# Crystals of space group I4/mmm that contain aluminium: computed lattice parameter c, density of states near the Fermi level and formation energy

The following table holds the lattice parameter c, density of states near the Fermi level and formation energy of 7 crystals of space group I4/mmm that contain aluminium. All values come from calculations with LDA in Quantum ESPRESSO 7.5.

| crystal | c (Å) | DOS within 0.2 eV of the Fermi level (states/eV per atom) | formation energy (eV/atom) |
|---|---|---|---|
| Al2SeO2 | 10.36 | 0.13 | -2.1357 |
| TiAl3 | 8.48 | 0.42 | -0.4279 |
| TaAl3 | 8.44 | 0.15 | -0.3345 |
| VAl3 | 8.18 | 0.20 | -0.2947 |
| V2Al | 8.61 | 0.89 | -0.1801 |
| KZn2Al2 | 10.86 | 0.46 | 0.0981 |
| RbZn2Al2 | 10.87 | 0.53 | 0.1531 |

Crystals with a higher density of states near the Fermi level mostly have a higher formation energy as well. A comparison of TiAl3 and TaAl3 runs against this tendency. TiAl3 has the higher density of states near the Fermi level of the two (0.42 states/eV per atom against 0.15 states/eV per atom), while its formation energy (-0.4279 eV/atom) is lower than that of TaAl3 (-0.3345 eV/atom). V2Al has the highest density of states near the Fermi level in the table (0.89 states/eV per atom), and Al2SeO2 has the lowest density of states near the Fermi level (0.13 states/eV per atom).